Listed below are the density and volume per atom of 13 crystals with the rock-salt structure, as calculated using PBE+SOC and the VASP code. The mean atomic mass listed in the table follows from the composition and requires no calculation.

```
crystal  density (g/cm³)  mean atomic mass (u)  volume per atom (Å³)
GaP                  4.9                 50.35                 17.18
ZrB                  5.7                 51.02                 14.74
KBr                  2.6                 59.50                 37.64
RbCl                 2.7                 60.46                 37.57
AgCl                 5.4                 71.66                 22.01
NbAs                 7.6                 83.91                 18.35
BaS                  4.2                 84.70                 33.64
HfC                 12.6                 95.25                 12.53
CdSe                 6.7                 95.69                 23.74
TaC                 14.3                 96.48                 11.24
MoSb                 8.6                108.86                 21.03
CdTe                 6.9                120.00                 28.84
PbSe                 7.9                143.09                 29.96
```

- Among the crystals considered, KBr has the largest volume per atom (37.64 Å³) and TaC the smallest (11.24 Å³).
- The density tends to be lower where the volume per atom is larger, although the trend is not strict.
- One departure from the trend involves PbSe and GaP: PbSe has the larger volume per atom of the two (29.96 Å³ versus 17.18 Å³) but the higher density (7.9 g/cm³ versus 4.9 g/cm³).
- The higher density of PbSe relative to GaP, despite its larger volume per atom, follows from its heavier atoms: the mean atomic mass is 143.09 u for PbSe and 50.35 u for GaP. Density being the ratio of mean atomic mass to volume per atom, no further explanation is needed.
- The trend is also broken by MoSb relative to ZrB: despite a larger volume per atom (21.03 Å³ versus 14.74 Å³), MoSb shows a density of 8.6 g/cm³, which is higher than the 5.7 g/cm³ of ZrB.
- The atoms of MoSb are heavier on average than those of ZrB (108.86 u against 51.02 u). This is the whole reason why MoSb is the denser of the two despite its larger volume per atom, since density is the mean atomic mass divided by the volume per atom.